# Results for crystals that contain lanthanum: minimum direct gaps

The table below lists the minimum direct gaps of 7 crystals that contain lanthanum, calculated with rVV10 in VASP. The atomic positions and cell parameters were fixed at the result of a preceding relaxation with PBE. The mean atomic mass listed in the table is not a result of the calculations but follows directly from the chemical formula.

```
crystal    structure  minimum direct gap (eV)  mean atomic mass (u)
La2MgTiO6     P2_1/c                     3.17                  44.6
LaNbO4        I4_1/a                     4.20                  49.3
LaNbO4         P-4m2                     2.06                  49.3
La2AsClF2       P4mm                     0.28                  71.0
LaCuSeO       P4/nmm                     1.46                  74.4
La2SbClF2       P4mm                     0.20                  78.8
La2BiClF2       P4mm                     0.18                  93.4
```

The largest minimum direct gap in the table belongs to LaNbO4 (I4_1/a) (4.20 eV), the smallest to La2BiClF2 (0.18 eV). There is a general tendency for the mean atomic mass to be lower in crystals with a larger minimum direct gap. Not every pair follows the trend, however. LaNbO4 (I4_1/a) has a larger minimum direct gap than La2MgTiO6, with 4.20 eV compared with 3.17 eV, but its mean atomic mass of 49.3 u is higher than the 44.6 u of La2MgTiO6.